# On the band gap and ionisation energy of films with (110) faces

The band gap and ionisation energy of 10 films with (110) faces were calculated with PBEsol by means of GPAW. The values are reported in the table below.

<table>
<tr><th>crystal</th><th>crystal structure</th><th>film</th><th>band gap (eV)</th><th>ionisation energy (eV)</th></tr>
<tr><td>GaInTl2Se4(110)</td><td>P2/m</td><td>6.8 Å</td><td>1.24</td><td>5.49</td></tr>
<tr><td>InSb(110)</td><td>zinc blende</td><td>11.5 Å</td><td>0.57</td><td>4.56</td></tr>
<tr><td>MgSiAs2(110)</td><td>I-42d</td><td>10.5 Å</td><td>0.90</td><td>5.20</td></tr>
<tr><td>InAlN2(110)</td><td>P4/mmm</td><td>6.6 Å</td><td>0.23</td><td>3.73</td></tr>
<tr><td>CdS(110)</td><td>zinc blende</td><td>12.4 Å</td><td>1.46</td><td>5.97</td></tr>
<tr><td>MgCdTe2(110)</td><td>I-42d</td><td>6.9 Å</td><td>1.90</td><td>5.51</td></tr>
<tr><td>CdSnAs2(110)</td><td>I-42d</td><td>6.5 Å</td><td>0.25</td><td>4.98</td></tr>
<tr><td>NaBr(110)</td><td>rock salt</td><td>16.7 Å</td><td>3.65</td><td>5.97</td></tr>
<tr><td>Pb3SeS2(110)</td><td>I4/mmm</td><td>9.0 Å</td><td>0.76</td><td>4.40</td></tr>
<tr><td>BC2N(110)</td><td>P222_1</td><td>5.1 Å</td><td>1.36</td><td>5.68</td></tr>
</table>

In general, a larger band gap is accompanied by a higher ionisation energy, although the relation is not strict. Comparison of Pb3SeS2(110) with CdSnAs2(110) shows a departure from this pattern. The band gap of Pb3SeS2(110) is larger (0.76 eV compared with 0.25 eV), whereas its ionisation energy is lower (4.40 eV compared with 4.98 eV). Of the crystals listed, 3 contain indium. Their mean ionisation energy is 4.59 eV, against 5.39 eV for the others.